Let us work through a set of 11 point defects in crystals that contain selenium. Their density of states near the Fermi level, defect formation energy, outward shift of the neighbours and maximum shift of a host atom were calculated with VASP 6.6.1 at the PBEsol level and are listed below.

```
crystal,crystal structure,defect,DOS within 0.4 eV of the Fermi level (states/eV per atom),defect formation energy (eV),mean outward shift of neighbours (Å),max. shift of a host atom (Å)
Nb5Se4,I4/m,"Nb-on-Se antisite, cell of 27 atoms",0.555,1.8,-0.015,0.172
Pd2TeSe3,Pc,"Pd vacancy (next to 4 Se and 2 Te), cell of 23 atoms",0.572,0.9,-0.027,0.117
Ta4GaSe8,F-43m,"Ga-on-Se antisite (3-fold site), cell of 26 atoms",0.390,2.9,-0.183,0.226
NiCuSe2,P3m1,"Se-on-Cu antisite (site 1 of 3), cell of 36 atoms",0.532,0.9,0.127,0.381
CdSnTeSe,R3m,"Te vacancy, cell of 27 atoms",0.208,1.7,-0.160,0.479
Mn3Te2Se,P-3m1,"Te-on-Se antisite, cell of 24 atoms",0.746,0.7,0.134,0.134
GaInSe2,P4/mmm,"In vacancy, cell of 31 atoms",0.364,0.1,0.034,0.054
Cd2SeS,R-3m,"S vacancy, cell of 27 atoms",0.128,1.9,0.202,0.215
PdPtTe2Se2,P3m1,"Te vacancy (site 4 of 4), cell of 35 atoms",0.367,1.2,-0.036,0.172
NiSe,R3m,"Se-on-Ni antisite, cell of 30 atoms",0.580,1.8,0.142,0.245
In2TeSe,R-3m,"Te-on-In antisite, cell of 28 atoms",0.452,0.9,0.086,0.116
```

The outward shift of the neighbours ranges from -0.183 Å for the Ga-on-Se antisite in Ta4GaSe8 up to 0.202 Å for the S vacancy in Cd2SeS. Plotting density of states near the Fermi level against outward shift of the neighbours for this table would show a scatter without a clear trend. All defects here are neutral. Their energies refer to atoms exchanged with the pure elements.